# The elastic constant C44 and elastic constant C33 of crystals that contain silver, calculated

Listed below are 11 crystals that contain silver with their elastic constant C44 and elastic constant C33. All values were calculated with EAM, using LAMMPS 22 Jul 2025.

```
crystal	structure	C44 (GPa)	C33 (GPa)
CoCuAg2	P4/mmm	65	158.29
CuAg	WC type	30	175.56
CuAg	P3m1	36	204.69
Ni2Cu3Ag3	P-6m2	13	184.16
TiAg3	P6_3/mmc	26	192.90
AlCuAg	I4mm	37	147.44
Fe2NiAg	P3m1	36	202.42
Ag2Au7	P-31m	26	216.12
Ta4Ag	I4/mmm	83	216.54
Cu2AgPt	I-4m2	70	181.11
Ag3Pt	P6_3/mmc	31	232.90
```

- At the top of the range in elastic constant C33 stands Ag3Pt, with 232.90 GPa. At the bottom stands AlCuAg, with 147.44 GPa.
- Knowing the elastic constant C33 of a crystal in this table says little about its elastic constant C44.
- Among the crystals, the 6 that contain copper average 175.21 GPa in elastic constant C33. The others average 212.18 GPa.
- Ag2Au7 (216.12 GPa) and Ta4Ag (216.54 GPa) are close in elastic constant C33, yet their elastic constant C44 values, 26 GPa and 83 GPa, differ clearly.